We calculated the elastic constant C13 and shear modulus of 14 crystals that contain nitrogen with PET-OMAD-S, using UPET. The results are listed below.

| crystal | C13 (GPa) | shear modulus (GPa) |
|---|---|---|
| LuInN2 (P3m1) | 93.8 | 41.3 |
| Ba2NCl (R-3m) | 28.3 | 18.0 |
| Ta2NbN3 (P-6m2) | 159.6 | 196.0 |
| NaCa6LiN2 (P-6m2) | 3.8 | 7.2 |
| Al2InSbN2 (I-4m2) | 93.4 | 30.7 |
| Ga3In2N5 (R3m) | 86.0 | 71.2 |
| Y2InN3 (I4/mmm) | 99.5 | 103.7 |
| GaInB2N4 (R3m) | 112.0 | 68.0 |
| Hf3TiC2N2 (P4mm) | 93.1 | 167.8 |
| In3SbPN (P3m1) | 42.6 | 19.3 |
| ScAl2BiN4 (R-3m) | 109.3 | 117.4 |
| Nb2VCN2 (P3m1) | 220.7 | 109.3 |
| YSc2InN4 (R3m) | 95.3 | 112.4 |
| Sc2TaNbN4 (P-6m2) | 145.2 | 153.0 |

The shear modulus ranges from 7.2 GPa for NaCa6LiN2 to 196.0 GPa for Ta2NbN3. The elastic constant C13 and the shear modulus tend to rise together: a higher elastic constant C13 usually comes with a higher shear modulus. GaInB2N4 and Hf3TiC2N2 go against this tendency. GaInB2N4 has the higher elastic constant C13 (112.0 GPa against 93.1 GPa), yet its shear modulus is lower: 68.0 GPa against 167.8 GPa. Averaged over the 3 crystals that contain niobium, the shear modulus is 152.8 GPa. For the rest it is 68.8 GPa. Similar elastic constants C13 do not guarantee similar shear moduli: LuInN2 has 93.8 GPa and 41.3 GPa, Hf3TiC2N2 has 93.1 GPa and 167.8 GPa.